### Computed density and volume per atom across crystals that contain chromium

In the following table, 19 crystals that contain chromium are compared by their density and volume per atom, each value calculated with PBE in VASP 6.6.1. It is usual for PBE to give volumes slightly above measured values, so that densities come out slightly too low. It should be kept in mind that such calculations say nothing about whether every one of these crystals can be made. Some exist only on paper.

| crystal | structure | density (g/cm³) | volume per atom (Å³) |
|---|---|---|---|
| Ti4Cr2AlSn | R-3m | 5.832 | 15.702 |
| Hf2TiCrN4 | P-3m1 | 9.788 | 10.876 |
| CrMo5Si2 | P-4m2 | 8.530 | 14.305 |
| CrWO4 | Cmmm | 7.740 | 10.721 |
| NbCrP | Pnma | 7.154 | 13.607 |
| Cr3Fe3Ge2 | P-6m2 | 8.064 | 12.067 |
| NbCr2 | P6_3/mmc | 7.812 | 13.951 |
| CrBi2O6 | I-42m | 6.817 | 15.318 |
| VCrH | Cm | 6.376 | 9.024 |
| CrAs | NiAs type | 6.496 | 16.221 |
| CrWO6 | P4/mmm | 5.248 | 13.126 |
| Cr3PO7 | R3m | 3.863 | 11.682 |
| SrCaCr2Bi4 | P4mm | 7.525 | 29.448 |
| ZrHfCr3N5 | Imm2 | 8.016 | 10.270 |
| Cr5B3 | I4/mcm | 6.618 | 9.171 |
| CrFe3 | R-3m | 8.334 | 10.936 |
| CrW4 | R-3m | 17.029 | 15.356 |
| Ba2HfCrO6 | P4/mmm | 7.303 | 13.669 |
| K2MgCrF6 | I4/mmm | 3.098 | 14.391 |

Here, density and volume per atom vary without any clear connection between them. Dividing the mean atomic mass by the volume per atom gives the density. When these are expressed in u and Å³, the result times 1.6605 is the density in g/cm³. The density spans from 3.098 g/cm³ for K2MgCrF6 up to 17.029 g/cm³ for CrW4. Taken on their own, the 3 crystals that contain tungsten give a mean density of 10.006 g/cm³, against 6.977 g/cm³ for the rest.